## Densities of crystals that contain antimony: calculated values

Using UPET and PET-OMat-S, we determined the densities of 15 crystals that contain antimony. The table summarizes these results. The mean atomic mass in the table was obtained directly from the formula and not from the calculations.

```
crystal	structure	density (g/cm³)	mean atomic mass (u)
K2NbSbO6	Pmm2	4.9	38.9
Nb3Sb	Pm-3n	8.8	100.1
Ga4SbAs2N	Pmm2	5.5	70.6
VSn2SbO6	Amm2	4.7	50.6
In2BSb3	Imm2	5.7	101.0
Al3In3Sb2AsP3	Pmm2	4.3	69.7
Li2Sb2SeS3	Pm	4.0	54.1
VFeSb	half-Heusler	7.8	76.2
In8SbAs2P5	R3m	4.9	84.1
Al3GaIn2SbAs5	Cm	4.6	73.1
B5SbAs4	R3m	5.3	47.5
In4Bi3Sb	Pmma	8.1	151.0
In6Bi2Sb3P	Cm	5.8	125.3
K2CuSbCl6	Fm-3m	2.9	47.6
ErYNi2Sb2	P-4m2	8.1	102.8
```

The density tended to rise with the mean atomic mass. The tendency did not hold for Al3In3Sb2AsP3 compared with B5SbAs4: with a higher mean atomic mass (69.7 u against 47.5 u), Al3In3Sb2AsP3 had a lower density, 4.3 g/cm³ against 5.3 g/cm³. Density is the mean atomic mass divided by the volume per atom. For Al3In3Sb2AsP3, the volume per atom of 26.696 Å³, against 14.867 Å³ for B5SbAs4, was large enough to make it the less dense crystal even though its atoms were heavier. Of the crystals listed, Nb3Sb had the highest density (8.8 g/cm³) and K2CuSbCl6 the lowest (2.9 g/cm³).